## Computed band gap and effective electron mass for crystals that contain silicon

Calculations with WC in GPAW have now been completed for 8 crystals that contain silicon, and the table presents the resulting band gap and effective electron mass. The structures used here were relaxed beforehand with PBE. It should be stated that the mean atomic mass follows from the formula alone and is not a calculated quantity.

```
crystal,structure,band gap (eV),electron mass (mₑ),mean atomic mass (u)
HfSiC2,P6_3mc,0.983,0.3,57.65
MgZnSiGeO6,R3,3.316,0.3,28.64
Mg2SiGeO6,R3,4.343,0.4,24.53
SiO2,P4_2/mnm,5.032,0.4,20.03
SiO2,P3_121,5.695,0.5,20.03
SiGeO4,C222_1,4.245,0.6,27.45
SnSiO4,C222_1,2.941,0.6,35.13
ZrSi2GeO8,P2/m,1.386,0.7,29.00
```

- Crystals with a larger band gap tend to have a lower mean atomic mass, although the relation is not strict.
- SnSiO4 and ZrSi2GeO8 form an exception: the larger band gap belongs to SnSiO4 (2.941 eV, compared with 1.386 eV), whereas its mean atomic mass (35.13 u) is higher than that of ZrSi2GeO8 (29.00 u).
- Of the crystals in the table, SiO2 (P3_121) has the largest band gap, at 5.695 eV, and HfSiC2 the smallest, at 0.983 eV.

The band gaps reported here, calculated with WC, are usually smaller than measured values.